# Crystals of space group Fm-3m: elastic constant C12, density and mean nearest-neighbour distance

SevenNet calculations with SevenNet-0 gave the elastic constant C12, density and mean nearest-neighbour distance of the 8 crystals of space group Fm-3m in the table.

```
crystal    C12 (GPa)  density (g/cm³)  mean nearest-neighbour distance (Å)
Ca6SnPbO2      34.90            4.328                                 2.63
Ba6SnPbO2      32.72            5.775                                 3.00
SrHfRu2O6     163.66            7.731                                 2.13
CaTa2O6        78.90            6.617                                 2.08
Sr6SnPbO2      32.08            5.212                                 2.82
Ba2NaRuO6      53.02            5.623                                 2.16
La2AlFeO6     112.07            6.489                                 2.07
Rb2SiF6        12.42            3.270                                 2.02
```

Sorting by elastic constant C12 roughly sorts by density as well, with higher densities mostly among crystals of higher elastic constant C12. Not every pair fits. Although the elastic constant C12 of Ca6SnPbO2 is higher than that of Ba6SnPbO2 (34.90 GPa, 32.72 GPa), its density, 4.328 g/cm³, is lower than the 5.775 g/cm³ of Ba6SnPbO2. Moving down the group, as in Ca6SnPbO2 34.90 GPa, Sr6SnPbO2 32.08 GPa, Ba6SnPbO2 32.72 GPa, the elastic constant C12 does not follow a single direction. The elastic constant C12 ranges from 12.42 GPa for Rb2SiF6 to 163.66 GPa for SrHfRu2O6. The 3 crystals that contain lead have a mean elastic constant C12 of 33.23 GPa, the others one of 84.01 GPa.